Computed c-axis phonon-limited resistivity at 300 K and density of crystals of space group P-3m1 that contain silicon

The values of c-axis phonon-limited resistivity at 300 K and density below were calculated, not measured. They cover 9 crystals of space group P-3m1 that contain silicon and were obtained with PBEsol in the unnamed plane-wave code.

```
crystal   c-axis phonon-limited resistivity at 300 K (μΩ cm)  density (g/cm³)
Ir3Si2                                                     5            15.00
AlCo2Si2                                                  11             5.55
Hf2TiSi3                                                  16             7.68
Nb4Si2CN                                                  28             6.96
Ru3Si2                                                    30             8.70
CaSi2Ge2                                                  37             3.87
LaSi2Ge2                                                  41             5.37
CaAl2Si2                                                  62             2.42
YAl2Si2                                                   95             3.37
```

On the whole, the c-axis phonon-limited resistivity at 300 K drops as the density rises. One exception involves Ru3Si2 and AlCo2Si2. Of the two, Ru3Si2 has the higher density, 8.70 g/cm³ to 5.55 g/cm³. Its c-axis phonon-limited resistivity at 300 K, at 30 μΩ cm, is higher than the 11 μΩ cm of AlCo2Si2. YAl2Si2 has the highest c-axis phonon-limited resistivity at 300 K in the table, at 95 μΩ cm. Ir3Si2 has the lowest, at 5 μΩ cm. Averaged over the 3 crystals that contain aluminium, the c-axis phonon-limited resistivity at 300 K is 56 μΩ cm. The remaining crystals give 26 μΩ cm.